### Sheets that contain sulfur: band gap, ionisation energy and electron affinity

The table lists band gap, ionisation energy and electron affinity for 14 sheets that contain sulfur, calculated with LAK in VASP. All structures were first relaxed with PBEsol and then used as input.

| crystal | band gap (eV) | ionisation energy (eV) | electron affinity (eV) |
|---|---|---|---|
| HgBiSeS2 | 1.065 | 5.18 | 4.112 |
| In2Sb6Te5Se6S | 0.743 | 5.34 | 4.601 |
| W3MoS8 | 2.043 | 5.98 | 3.934 |
| ZrHfSe2S2 | 0.949 | 6.11 | 5.157 |
| Sb2S3 | 1.630 | 5.47 | 3.836 |
| AlFeP2S6 | 0.584 | 4.27 | 3.688 |
| Sc2SeS2 | 1.903 | 6.90 | 5.000 |
| ZrTiSn2S8 | 1.393 | 7.04 | 5.652 |
| Hf3SnS8 | 0.871 | 6.95 | 6.079 |
| Pb4S3O | 1.055 | 3.95 | 2.895 |
| TaHgSeS2 | 2.006 | 6.37 | 4.368 |
| Al8Te2Se5S | 2.307 | 5.81 | 3.507 |
| HfSn3S8 | 1.653 | 7.25 | 5.596 |
| WMo3S8 | 1.967 | 6.10 | 4.136 |

The largest electron affinity in the table belongs to Hf3SnS8 (6.079 eV), the smallest to Pb4S3O (2.895 eV). A higher ionisation energy mostly goes with a larger electron affinity in this table. W3MoS8 and In2Sb6Te5Se6S do not follow this tendency. W3MoS8 has the higher ionisation energy (5.98 eV against 5.34 eV), but its electron affinity is smaller (3.934 eV against 4.601 eV). Of the crystals listed, 3 contain tin. Their mean electron affinity is 5.776 eV, against 4.112 eV for the others.